## Crystals that contain oxygen, calculated elastic constant C33 and elastic constant C13

For 10 crystals that contain oxygen, the elastic constant C33 and elastic constant C13 were calculated with MACE-MPA-0 in MACE. The values are given below. These results do not establish that every crystal listed can be made. Some have been described only on paper.

```
crystal    structure  C33 (GPa)  C13 (GPa)
InCuO         P4_322       55.8         36
CaPd4O8         R-3m       80.0         32
Cu4SiSnO8        I-4      125.1         98
RbAlGeO4        P6_3      168.0         32
SnSiO4          R-3m      210.4         71
Al6C3O2         R-3m      261.8        116
YbLaAl2O6      P-3m1      268.4        103
Ti4In2NO       P-3m1      268.9         99
TiO2          rutile      436.9        139
HfO2          rutile      455.3        148
```

A tendency is seen for the elastic constant C33 to be higher in crystals whose elastic constant C13 is higher. Against the tendency, the elastic constant C33 of Al6C3O2 is lower than that of Ti4In2NO (261.8 GPa against 268.9 GPa), although Al6C3O2 has the higher elastic constant C13 (116 GPa against 99 GPa). Elastic constant C33: maximum for HfO2 (455.3 GPa), minimum for InCuO (55.8 GPa).